Mean nearest-neighbour distance, ionisation energy and electron affinity of films that contain oxygen

Here you will find 11 films that contain oxygen, each with its mean nearest-neighbour distance, ionisation energy and electron affinity as calculated in CP2K at the PBE level.

```
crystal            crystal structure                     film  mean nearest-neighbour distance (Å)  ionisation energy (eV)  electron affinity (eV)
LaAgO2(11-20)                   R-3m                    3.8 Å                                 2.09                   4.822                    2.07
HfO2(001)                   I4_1/amd                   10.5 Å                                 2.06                   5.945                    2.27
SiO2(110)                     rutile                    9.0 Å                                 1.75                   7.867                    4.48
CaHfTeO2(100)                   I4mm                    3.8 Å                                 2.21                   4.403                    2.72
Si2Ge2AsN3O2(100)                  –  10 Å, As at the surface                                 1.76                   5.105                    3.77
CaTi2O5(010)                    Pmmn                   11.8 Å                                 1.89                   6.745                    3.94
TiGeO4(010)                     Cmmm                   12.9 Å                                 1.89                   7.934                    6.63
CO2(0001)                     P3_121                    4.6 Å                                 1.30                   9.356                    3.93
La2O3(0001)                    P-3m1                   12.1 Å                                 2.45                   5.562                    1.52
GeO2(001)                   P4_2/mnm                    5.8 Å                                 1.83                   8.170                    6.19
PbCO3(001)                      Pnma                    8.6 Å                                 1.55                   5.844                    2.70
```

Looking at the electron affinity, La2O3(0001) is at the low end of the table with 1.52 eV and TiGeO4(010) at the high end with 6.63 eV. The electron affinity mostly rises along with the ionisation energy. HfO2(001) does not fit this tendency. Its ionisation energy is higher than that of Si2Ge2AsN3O2(100) (5.945 eV against 5.105 eV), yet its electron affinity is smaller (2.27 eV against 3.77 eV). La2O3(0001) and CaHfTeO2(100) are a further exception. La2O3(0001) has the higher ionisation energy (5.562 eV against 4.403 eV), yet its electron affinity is smaller (1.52 eV against 2.72 eV). Averaged over the 3 crystals that contain germanium, the electron affinity is 5.53 eV. For the rest it is 2.95 eV. Take SiO2(110) and TiGeO4(010): their ionisation energy hardly differs (7.867 eV versus 7.934 eV), yet their electron affinity is 4.48 eV and 6.63 eV.